The table lists the formation energy, volume per atom and minimum direct gap of 13 crystals of space group Pm, calculated with PBEsol in VASP 6.6.1.

\begin{tabular}{lrrr}
\hline
crystal & formation energy (eV/atom) & volume per atom (Å³) & minimum direct gap (eV) \\
\hline
Al4As3P & -0.461 & 22.27 & 1.6 \\
Ba4ClF7 & -3.679 & 20.03 & 6.1 \\
K2S3N2O3 & -0.527 & 20.32 & 1.2 \\
Li4MgZnSiGeO8 & -2.312 & 10.47 & 3.8 \\
TaVO5 & -2.551 & 12.33 & 1.3 \\
Ga4As3P & -0.322 & 21.98 & 0.7 \\
La3LuO6 & -3.509 & 15.15 & 3.9 \\
Al6AsP5 & -0.547 & 20.86 & 1.3 \\
NaLiH2S2 & -0.731 & 16.57 & 3.2 \\
Sc2GaN3 & -1.288 & 13.28 & 2.7 \\
Hf3SiGe2N8 & -0.996 & 13.95 & 2.1 \\
Mg3CdO4 & -2.268 & 12.90 & 1.7 \\
Sc3Ga3In2N8 & -0.842 & 13.37 & 1.3 \\
\hline
\end{tabular}

The minimum direct gap ranges from 0.7 eV for Ga4As3P to 6.1 eV for Ba4ClF7. A higher formation energy generally goes with a smaller minimum direct gap. NaLiH2S2 and TaVO5 depart from this. NaLiH2S2 has the higher formation energy (−0.731 eV/atom against −2.551 eV/atom), yet its minimum direct gap is larger (3.2 eV against 1.3 eV). Averaged over the 3 crystals that contain phosphorus, the minimum direct gap is 1.2 eV. The remaining crystals average 2.7 eV.